Crystals of space group C222 that contain tin: band gap and lattice parameter b

I run PBEsol calculations in Quantum ESPRESSO for 6 crystals of space group C222 that contain tin, and the table shows the resulting band gap and lattice parameter b. I include the mean atomic mass for comparison, but it comes straight from the formula, not from the calculations.

```
crystal,band gap (eV),mean atomic mass (u),b (Å)
Ti2SnO6,3.6,34.49,10.239
Ti4GeSnO12,3.5,31.93,9.894
Si2SnO6,3.3,30.10,9.532
HfSn3O8,2.4,55.22,10.430
CoAuSn8,0.0,120.56,11.300
AgAuSn8,0.0,125.45,11.683
```

I see a tendency for the band gap to be smaller in crystals whose lattice parameter b is larger. Against this tendency, Ti2SnO6 has a larger lattice parameter b than Si2SnO6 (10.239 Å against 9.532 Å) and yet a larger band gap (3.6 eV against 3.3 eV).